# Crystals that contain molybdenum: density and volume per atom

We calculated the density and volume per atom of 10 crystals that contain molybdenum with r2SCAN+rVV10, using VASP. The table shows the results.

```
crystal             density (g/cm³)  volume per atom (Å³)
TiMoN2 (Imm2)                  7.31                   9.8
Cu5Mo (R-3c)                   9.36                  12.2
Pt2MoTe3Se3 (P3m1)             8.60                  23.7
Mo3SnSe8 (P-6m2)               6.55                  21.9
WMo3Te6Se2 (P3m1)              7.90                  24.4
Mo3SnS8 (P-6m2)                4.80                  19.1
TaPt2MoSe8 (P-6m2)             8.32                  21.6
Mo4Te7Se (P3m1)                7.48                  25.1
WMo3N2 (Imm2)                 11.47                  12.1
V2FeMo (Heusler)               8.22                  12.8
```

Comparing the density with the volume per atom across the table reveals no clear pattern. The density is calculated as the mean atomic mass divided by the volume per atom, then multiplied by 1.6605 to convert from u per Å³ to g/cm³. The density is almost equal for TaPt2MoSe8 and V2FeMo, at 8.32 g/cm³ and 8.22 g/cm³, while the volume per atom differs clearly, at 21.6 Å³ and 12.8 Å³. Among these crystals, the density is highest for WMo3N2 (11.47 g/cm³) and lowest for Mo3SnS8 (4.80 g/cm³).

These calculations do not show whether all of these crystals can be made, and some of them exist only on paper.